Below are the bulk modulus, elastic constant C11 and mean nearest-neighbour distance of 8 crystals of three elements, all calculated with SevenNet-0 using SevenNet.

\begin{tabular}{lrrr}
\hline
crystal & bulk modulus (GPa) & C11 (GPa) & mean nearest-neighbour distance (Å) \\
\hline
GaAlN2 (P3m1) & 190.3 & 333 & 1.924 \\
HfSi2C3 (P3m1) & 195.9 & 320 & 1.944 \\
ZnCo3C (Pm-3m) & 205.5 & 325 & 2.024 \\
PdCu3N (Pm-3m) & 140.2 & 204 & 2.100 \\
W2MoC3 (P-6m2) & 381.7 & 513 & 2.197 \\
Zn3BeS4 (P3m1) & 72.5 & 115 & 2.268 \\
LaH2F (P6/mmm) & 69.6 & 112 & 2.377 \\
Si5Sn2Pb (P-42m) & 57.0 & 79 & 2.499 \\
\hline
\end{tabular}

Where the elastic constant C11 is higher, the bulk modulus is mostly higher too. An exception to this is GaAlN2. Its elastic constant C11 (333 GPa) is higher than that of HfSi2C3 (320 GPa), yet its bulk modulus (190.3 GPa) is lower than the 195.9 GPa of HfSi2C3. At the top of the bulk modulus range is W2MoC3 with 381.7 GPa, and at the bottom is Si5Sn2Pb with 57.0 GPa. Crystals that contain carbon (3 of them) average 261.0 GPa in bulk modulus, while the others average 105.9 GPa.